For 15 crystals of space group P-62m, the table gives the volume per atom and density. These are calculated values, obtained with PBE in VASP 6.6.1. The mean atomic mass is fixed by the composition, so it is given here without any calculation.

```
crystal   mean atomic mass (u)  volume per atom (Å³)  density (g/cm³)
KC                       25.55                 35.89             1.18
Al2GaN3                  27.62                 15.49             2.96
Mg2Ti3O3                 30.03                 16.14             3.09
TiZn3N3                  40.86                 21.24             3.19
Al2Pt                    83.01                 28.80             4.79
SiGe3                    61.49                 21.07             4.85
Bi2TeO3                  98.93                 32.49             5.06
SiGe2                    57.78                 17.95             5.35
Cd4O3                    71.09                 21.48             5.50
InSe5                    84.95                 23.85             5.91
ZrO                      53.61                 13.03             6.83
Ru5Mo                   100.22                 14.08            11.82
Ta3N                    139.21                 17.78            13.00
TaRu5                   114.38                 14.47            13.13
TaN                      97.48                 11.54            14.03
```

The density is highest for TaN, at 14.03 g/cm³, and lowest for KC, at 1.18 g/cm³. On the whole, the density is higher where the mean atomic mass is higher, although this is a tendency and not a strict rule. One exception: Al2Pt has a higher mean atomic mass than ZrO (83.01 u against 53.61 u), while its density is lower (4.79 g/cm³ against 6.83 g/cm³). Although the atoms of Al2Pt are heavier, it is the less dense of the two. The reason is that they take up more room: 28.80 Å³ per atom against 13.03 Å³ for ZrO. Although Bi2TeO3 and Ru5Mo are nearly equal in mean atomic mass, at 98.93 u and 100.22 u, they differ clearly in density, at 5.06 g/cm³ and 11.82 g/cm³.